Here we look at 17 crystals of the WC type. For each one, the table gives the formation energy, mean nearest-neighbour distance, density and lattice parameter c, calculated with LDA using CP2K 2026.2.

```
crystal  formation energy (eV/atom)  mean nearest-neighbour distance (Å)  density (g/cm³)  c (Å)
SnC                           1.828                                 2.41              7.8  2.986
BN                            0.904                                 1.79              3.6  2.210
BP                            0.829                                 2.16              3.5  2.616
InN                           0.353                                 2.35              8.3  2.899
MoSb                          0.288                                 2.70              9.5  3.549
TiCu                          0.075                                 2.62              6.9  4.491
NiCu                          0.033                                 2.44              9.6  4.071
MoB                           0.025                                 2.24              8.1  2.959
ZnAg                         -0.048                                 2.70              9.6  4.279
MoGe                         -0.080                                 2.54              9.2  3.525
MoC                          -0.188                                 2.17              8.9  2.797
TiC                          -0.212                                 2.17              4.9  2.663
CdS                          -0.375                                 2.72              6.0  3.363
MoP                          -0.745                                 2.43              7.5  3.158
MoN                          -0.761                                 2.16              9.3  2.816
TiP                          -1.097                                 2.48              4.4  3.183
VN                           -1.687                                 2.03              6.6  2.604
```

There is a tendency here: a larger lattice parameter c usually goes along with a larger mean nearest-neighbour distance. The trend is not followed by TiCu and CdS. The lattice parameter c of TiCu is larger (4.491 Å, against 3.363 Å for CdS), while the mean nearest-neighbour distance of TiCu, at 2.62 Å, is smaller than the 2.72 Å of CdS. Here is one more case that breaks the pattern. The lattice parameter c is larger for NiCu (4.071 Å) than for MoGe (3.525 Å), yet the mean nearest-neighbour distance of NiCu, 2.44 Å, is smaller than the 2.54 Å found for MoGe. The lattice parameter c runs from 2.210 Å for BN up to 4.491 Å for TiCu.